## Crystals that contain zinc: elastic constant C44, elastic constant C11 and bulk modulus

The elastic constant C44, elastic constant C11 and bulk modulus of 12 crystals that contain zinc are given in the table. All of them were obtained from calculations with PBEsol in VASP.

| crystal | structure | C44 (GPa) | C11 (GPa) | bulk modulus (GPa) |
|---|---|---|---|---|
| NaZn3 | Cu3Au type | 23 | 61.0 | 45 |
| ZnCd3Te4 | P-4m2 | 22 | 69.0 | 44 |
| ZnCu2SiSe4 | I-42m | 41 | 99.1 | 74 |
| MgZnAg2 | Heusler | 61 | 103.1 | 93 |
| MgZn3S4 | P3m1 | 22 | 112.3 | 72 |
| Zn5TeSe2S2 | I-4m2 | 38 | 114.7 | 66 |
| Zn4Se3S | P-4m2 | 41 | 117.2 | 69 |
| Zn6TeS5 | P3m1 | 26 | 117.7 | 72 |
| Y3Zn2Pd | P4/mmm | 42 | 119.5 | 76 |
| ZnAlPd | half-Heusler | 14 | 127.9 | 112 |
| MgZn5O6 | P31m | 37 | 201.3 | 143 |
| Mg4ZnO5 | I4/mmm | 130 | 328.3 | 166 |

Mg4ZnO5 has the highest bulk modulus in the table, at 166 GPa. The lowest bulk modulus belongs to ZnCd3Te4, at 44 GPa. There is a tendency for a higher bulk modulus to go with a higher elastic constant C11. It is a tendency, not a strict rule. Compare MgZnAg2 with Zn6TeS5: the bulk modulus is 93 GPa for MgZnAg2 and 72 GPa for Zn6TeS5, so MgZnAg2 has the higher bulk modulus. Even so, its elastic constant C11 of 103.1 GPa is lower than the 117.7 GPa of Zn6TeS5. The same kind of exception shows up for ZnCu2SiSe4 and Zn5TeSe2S2. Going by bulk modulus, ZnCu2SiSe4 is ahead with 74 GPa to 66 GPa, and still its elastic constant C11 of 99.1 GPa is lower than the 114.7 GPa we get for Zn5TeSe2S2.